## Crystals of space group P4/mmm: mean nearest-neighbour distance and density of states near the Fermi level

The table lists the mean nearest-neighbour distance and density of states near the Fermi level of 14 crystals of space group P4/mmm, calculated with PBEsol in VASP. The mean atomic mass column is derived from the formula, not computed.

```
crystal     mean nearest-neighbour distance (Å)  mean atomic mass (u)  DOS within 0.2 eV of the Fermi level (states/eV per atom)
AuBi3                                    2.8612                 206.0                                                      0.473
TiAgIr2                                  2.7237                 135.0                                                      0.779
InAg6Si                                  2.8337                  98.8                                                      0.272
Cs2InCuBr6                               2.8619                  92.4                                                      0.146
MgCdTeSe                                 2.8775                  85.8                                                      0.157
LuGa5Co                                  2.5615                  83.2                                                      0.274
Ti3NbMo4                                 2.7227                  77.5                                                      1.355
TiGa2Ag                                  2.7732                  73.8                                                      0.440
NaSb                                     3.2563                  72.4                                                      0.304
LiLaTa2O6                                2.1488                  60.4                                                      0.274
MnCo2Ni                                  2.4417                  57.9                                                      1.462
Ti2NiCu                                  2.5869                  54.5                                                      1.405
CsGaMo2O6                                2.0098                  49.1                                                      0.348
Sr2TiVO6                                 2.0774                  37.0                                                      0.257
```

The largest mean nearest-neighbour distance belongs to NaSb at 3.2563 Å, the smallest mean nearest-neighbour distance to CsGaMo2O6 at 2.0098 Å. Where the mean atomic mass is higher, the mean nearest-neighbour distance is usually larger too. TiAgIr2 goes against this: its mean atomic mass is higher than that of NaSb (135.0 u against 72.4 u), yet its mean nearest-neighbour distance is smaller (2.7237 Å against 3.2563 Å).